The table lists the Debye temperature, basal-plane product of resistivity and mean free path and minimum optical phonon frequency of 11 crystals of space group I4/mmm. All values were calculated with r2SCAN in the unnamed code.

```
crystal	elastic Debye temperature (K)	basal-plane product of resistivity and mean free path (×10⁻¹⁶ Ω m²)	min. optical phonon at Γ (cm⁻¹)
HfTi2C3	724	31.23	180.46
MoSi2	770	65.09	279.16
ZrV2C3	822	8.85	201.85
NbMo2	427	8.07	192.19
NiCu2Ag	321	10.32	142.07
TiAl3	698	14.00	206.09
TiIr3	436	9.48	104.40
Pd3Mo	388	7.75	138.29
Al4Pt	394	8.25	79.53
TaMo2	396	8.75	167.12
TaW2	340	9.60	162.07
```

The minimum optical phonon frequency spans from 79.53 cm⁻¹ for Al4Pt to 279.16 cm⁻¹ for MoSi2. In most cases, where the Debye temperature is higher, the minimum optical phonon frequency is higher. Compare TiIr3 and TaW2. TiIr3 has the higher Debye temperature, 436 K against 340 K. Its minimum optical phonon frequency, 104.40 cm⁻¹, is still lower than the 162.07 cm⁻¹ of TaW2. Debye temperature: 394 K for Al4Pt, 396 K for TaMo2. Minimum optical phonon frequency: 79.53 cm⁻¹ and 167.12 cm⁻¹. Close in the first, clearly apart in the second.